Table of calculated minimum direct gaps for crystals of space group Pm

The table below lists the minimum direct gaps of 9 crystals of space group Pm, calculated at the rev-vdW-DF2 level with Quantum ESPRESSO 7.5. The mean atomic mass given in the table follows from the composition alone and does not depend on the calculations.

```
crystal,minimum direct gap (eV),mean atomic mass (u)
Ge3PbTe4,0.6,116.9
Ge3PbS4,1.2,69.2
WMoTe2Se2,1.1,115.5
WMo3Te4Se4,0.9,108.2
Mg2ZnGe3O6,1.8,35.7
WMoSeS3,1.5,75.8
CdSnO2,1.5,65.8
Ge3PbSe4,0.7,92.6
Zn5Sn3TeSe7,1.4,85.2
```

- Of all entries, Mg2ZnGe3O6 shows the largest minimum direct gap, 1.8 eV, and Ge3PbTe4 the smallest, 0.6 eV.
- A lower mean atomic mass is mostly found in crystals whose minimum direct gap is larger.
- For WMoTe2Se2 and Ge3PbSe4 the tendency does not hold. With 1.1 eV, the minimum direct gap of WMoTe2Se2 is larger than the 0.7 eV of Ge3PbSe4, yet its mean atomic mass, 115.5 u, is higher than 92.6 u.
- Replacing one element by its heavier group neighbour lowers the minimum direct gap at each step of the series Ge3PbS4 1.2 eV, Ge3PbSe4 0.7 eV, Ge3PbTe4 0.6 eV.
- Averaged over the 3 crystals that contain lead, the minimum direct gap is 0.8 eV, compared with 1.4 eV for the others.